Computed values of defect formation energy and maximum gap near the Fermi level for point defects in crystals that contain lanthanum

Below are 11 point defects in crystals that contain lanthanum with their defect formation energy and maximum gap near the Fermi level. All values are calculated, with PBEsol in VASP.

```json
[
  {"crystal": "LaTeCl", "crystal structure": "Pnma", "defect": "La vacancy, cell of 23 atoms", "defect formation energy (eV)": 6.8, "max. gap near the Fermi level (eV)": 0.841},
  {"crystal": "LaNbO4", "crystal structure": "I4_1/a", "defect": "O vacancy, cell of 23 atoms", "defect formation energy (eV)": 6.1, "max. gap near the Fermi level (eV)": 2.792},
  {"crystal": "La2SO2", "crystal structure": "P-3m1", "defect": "H interstitial, cell of 31 atoms", "defect formation energy (eV)": 1.9, "max. gap near the Fermi level (eV)": 2.275},
  {"crystal": "La3Al3N2O6", "crystal structure": "Cm", "defect": "Al vacancy (3-fold site), cell of 27 atoms", "defect formation energy (eV)": 7.8, "max. gap near the Fermi level (eV)": 2.317},
  {"crystal": "LaAlO3", "crystal structure": "Cmcm", "defect": "Al vacancy (site 1 of 2), cell of 29 atoms", "defect formation energy (eV)": 12.1, "max. gap near the Fermi level (eV)": 3.842},
  {"crystal": "LaYSc2O6", "crystal structure": "R3", "defect": "O interstitial, cell of 31 atoms", "defect formation energy (eV)": 0.3, "max. gap near the Fermi level (eV)": 3.522},
  {"crystal": "La2Ti2O7", "crystal structure": "Cmc2_1", "defect": "O vacancy (site 1 of 7), cell of 43 atoms", "defect formation energy (eV)": 5.4, "max. gap near the Fermi level (eV)": 2.752},
  {"crystal": "Ba2LaSbO6", "crystal structure": "R-3", "defect": "Sb-on-La antisite, cell of 40 atoms", "defect formation energy (eV)": 5.8, "max. gap near the Fermi level (eV)": 2.387},
  {"crystal": "LaScFeBiO6", "crystal structure": "R3", "defect": "O vacancy (4-fold site), cell of 29 atoms", "defect formation energy (eV)": 4.0, "max. gap near the Fermi level (eV)": 0.334},
  {"crystal": "LaBN2", "crystal structure": "P-1", "defect": "B interstitial, cell of 25 atoms", "defect formation energy (eV)": 3.5, "max. gap near the Fermi level (eV)": 0.560},
  {"crystal": "LaYO3", "crystal structure": "P3m1", "defect": "O interstitial, cell of 31 atoms", "defect formation energy (eV)": 0.3, "max. gap near the Fermi level (eV)": 3.744}
]
```

The defect formation energy of the H interstitial in La2SO2 is 1.9 eV and that of the Al vacancy in La3Al3N2O6 is 7.8 eV, although the maximum gap near the Fermi level of the two hardly differs (2.275 eV and 2.317 eV). Knowing the maximum gap near the Fermi level of a crystal in this table tells little about its defect formation energy.

All defects are treated as neutral. Their energies refer to exchange of atoms with the pure elements.